Listed below are 11 crystals that contain tungsten together with their phonon-limited resistivity at 300 K and elastic constant C13. All values were obtained from PBEsol calculations performed in the unnamed plane-wave code.

| crystal | structure | resistivity from phonons at 300 K (μΩ cm) | C13 (GPa) |
|---|---|---|---|
| TaVWC2 | R3m | 33 | 231 |
| W2P3 | P-6m2 | 32 | 161 |
| Al2W5Mo | P-4m2 | 23 | 136 |
| TaWMoP3 | P3m1 | 18 | 178 |
| Ti2WSi2 | P4/mbm | 31 | 118 |
| Pt3Ru3W2 | P-6m2 | 22 | 212 |
| TiW2 | CdI2 type | 14 | 185 |
| Nb4WC2N3 | P-6m2 | 26 | 146 |
| TaNb2WC2 | P3m1 | 20 | 157 |
| Ta2W3C5 | P-6m2 | 27 | 167 |
| TiAlWMo | P4mm | 27 | 143 |

Within the present data, the elastic constant C13 gives little indication of the phonon-limited resistivity at 300 K. Values of the phonon-limited resistivity at 300 K lie between 14 μΩ cm, for TiW2, and 33 μΩ cm, for TaVWC2.